The table below lists the maximum atomic spin moment and mean nearest-neighbour distance of 12 crystals of space group P3m1, calculated with PBEsol in VASP 6.6.1. No calculation was needed for the mean atomic mass, which is obtained from the formula. Bear in mind that these calculations say nothing about whether every crystal here can be synthesised. Some are known only as computed structures.

```
crystal        max. spin moment of an atom (μB)  mean nearest-neighbour distance (Å)  mean atomic mass (u)
MnZnO2                                      4.3                                1.994                    38
MnFePb4Te2Se4                               4.2                                2.878                   126
Mn3PtRu2Sb3                                 3.5                                2.587                   103
Fe3Ni2Rh                                    2.8                                2.424                    65
MnCoMo2Ge2                                  2.7                                2.501                    75
Cd5CoO6                                     2.6                                2.115                    60
Co5Ni4Ag                                    1.7                                2.432                    64
CoNiCu2                                     1.6                                2.450                    61
InCoAu2                                     1.5                                2.698                   142
Mn5Co9                                      1.4                                2.397                    58
Ni2RhRu                                     0.2                                2.488                    80
Co2Ni2GeSn                                  0.1                                2.409                    71
```

The mean nearest-neighbour distance ranges from 1.994 Å for MnZnO2 to 2.878 Å for MnFePb4Te2Se4. If the crystals are compared in pairs, the one with the higher mean atomic mass usually also has the larger mean nearest-neighbour distance. Compare Co2Ni2GeSn with CoNiCu2: Co2Ni2GeSn has the higher mean atomic mass (71 u against 61 u) but the smaller mean nearest-neighbour distance (2.409 Å against 2.450 Å).